Listed here are the density and volume per atom of 17 crystals of space group Cm, each value calculated with SevenNet-0 in SevenNet 0.13.0.

| crystal | density (g/cm³) | volume per atom (Å³) |
|---|---|---|
| Al3GaSe6 | 4.5 | 22.887 |
| TaWCN | 14.8 | 10.983 |
| Mg5Te3Se2 | 3.5 | 31.159 |
| AlMoB3 | 5.0 | 10.310 |
| In6SbAsP4 | 4.9 | 28.442 |
| Sc3AlO6 | 3.7 | 11.509 |
| Y3ScSi6N8O6 | 4.0 | 11.887 |
| In5Ag4Au3 | 10.5 | 21.052 |
| Sc3AlIn2N6 | 5.7 | 11.581 |
| Ga6PN5 | 5.5 | 13.172 |
| ScGaIn2N4 | 5.7 | 14.586 |
| Cd3Pb3Te3Se2S | 7.4 | 28.562 |
| Hf2Ti3MoN6 | 9.0 | 10.432 |
| Si6Ge4SnC | 4.0 | 20.228 |
| NbSi7C8 | 3.7 | 10.923 |
| Si3GeSn3Pb2C3 | 5.9 | 22.460 |
| GeSnTeSe | 5.7 | 29.085 |

The density of TaWCN, 14.8 g/cm³, is the highest in the table, and that of Mg5Te3Se2, 3.5 g/cm³, is the lowest. There is no clear tendency linking the volume per atom with the density among these crystals. I computed each density as the mean atomic mass over the volume per atom, taking the mass in u and the volume in Å³ and multiplying the quotient by 1.6605 to obtain g/cm³. I would point to TaWCN and NbSi7C8, whose volume per atom is 10.983 Å³ and 10.923 Å³, nearly the same, while the density is 14.8 g/cm³ for TaWCN and 3.7 g/cm³ for NbSi7C8.